The values in the table were not taken from experiment but calculated with SevenNet-l3i5+D3(BJ) in SevenNet 0.13.0: they gave the mean nearest-neighbour distance, elastic constant C12 and elastic constant C13 of 10 crystals that contain silver. Calculations of this kind did not show whether all of these crystals can be made, and some of them exist only on paper.

```
crystal     structure  mean nearest-neighbour distance (Å)  C12 (GPa)  C13 (GPa)
YAgF4            R-3m                                 2.29         61      48.46
Li3AgBr4         R-3m                                 2.73         22      23.77
Li3AgH4          R-3m                                 2.03         80       2.87
Zn2AlAgS4       I-42m                                 2.31         68      66.50
CdAg2GeSe4      I-42m                                 2.49         50      47.38
LiTaNbAgO6         R3                                 1.99        125      38.25
Li3AgCl4         R-3m                                 2.56         20      24.67
Li3AgF4          R-3m                                 2.07         49      43.95
AgInTe2         I-42d                                 2.78         35      34.97
AlAgS2          I-42d                                 2.33         67      63.40
```

As a rule, though not without exceptions, the crystals with the larger mean nearest-neighbour distance were those with the lower elastic constant C12. Comparing AlAgS2 with Li3AgF4 gave a counterexample. The mean nearest-neighbour distance of AlAgS2, 2.33 Å, was larger than that of Li3AgF4, 2.07 Å, whereas its elastic constant C12, 67 GPa, was higher than the 49 GPa found for Li3AgF4. Of all entries, LiTaNbAgO6 had the highest elastic constant C12 (125 GPa) and Li3AgCl4 the lowest elastic constant C12 (20 GPa).